For 10 crystals that contain silver, net spin moment per atom and band gap on the k-point mesh were calculated with PBE+U, using VASP 6.6.1. Gaps under 0.1 eV are given as zero. The mean atomic mass is not a calculated result. It follows from the formula.

```
crystal	structure	net moment per atom (μB)	mean atomic mass (u)	gap on the k-point mesh (eV)
Mn3AgO2F6	P2_1/c	1.00	35	0.26
MnCr2Ag2O7	P-42_1m	0.58	41	0.27
NiAgGe2O6	C2/c	0.00	41	0.39
MnCoAgO4	Pnma	0.14	41	0.57
V2InAgO6	Cmcm	0.00	42	0.35
Cs2Cr3AgF12	R-3m	0.50	42	1.73
VAg3F8	Cmcm	0.00	44	0.17
MnAg3O3	P4_2/mnm	0.55	61	0.00
VAgBiO4	P4_322	0.14	62	0.35
Eu2TaAg3N4	C2/c	1.40	86	0.52
```

In this table the net spin moment per atom and the mean atomic mass show no clear relation. 3 crystals here contain vanadium. Their net spin moment per atom averages 0.05 μB, against 0.60 μB for the others.